For 11 crystals that contain silver, the density and volume per atom were calculated with SevenNet-0. The calculations were done in SevenNet 0.13.0. The table shows the results. The mean atomic mass follows from the formula alone. No calculation was needed for it. Some of these crystals exist only on paper. Calculations like ours cannot show whether all of them can be made.

| crystal | structure | mean atomic mass (u) | density (g/cm³) | volume per atom (Å³) |
|---|---|---|---|---|
| AlGaAg2O4 | Pc | 47.1 | 5.71 | 13.68 |
| In4Co6AgPd | Pmm2 | 85.6 | 8.37 | 16.98 |
| In5CuAgSn | P4mm | 108.0 | 7.58 | 23.67 |
| HfGa2Ag | P4/mmm | 106.5 | 9.95 | 17.76 |
| CoAg | WC type | 83.4 | 9.50 | 14.58 |
| AgGaS2 | I-42d | 60.4 | 4.53 | 22.16 |
| ZnAg2SnS4 | I-4 | 66.0 | 4.62 | 23.72 |
| MgAg | R-3m | 66.1 | 5.77 | 19.03 |
| NiAg2Sn | Pmmn | 98.3 | 9.51 | 17.16 |
| In2Ni4CuAg | Pm | 79.5 | 9.35 | 14.12 |
| LaAgSO | I-4m2 | 73.7 | 6.09 | 20.09 |

Crystals with a higher density tend to have a higher mean atomic mass as well. This is a general trend and not a strict rule. One exception can be seen when CoAg is compared with In5CuAgSn. CoAg has the higher density, 9.50 g/cm³ against 7.58 g/cm³. But its mean atomic mass is lower, 83.4 u against 108.0 u. In5CuAgSn is less dense than CoAg. This happens although the atoms of In5CuAgSn are heavier. Its volume per atom of 23.67 Å³ is larger than the 14.58 Å³ of CoAg. That volume difference is the whole explanation. The 3 crystals that contain sulfur have a mean density of 5.08 g/cm³. The other crystals have a mean density of 8.22 g/cm³.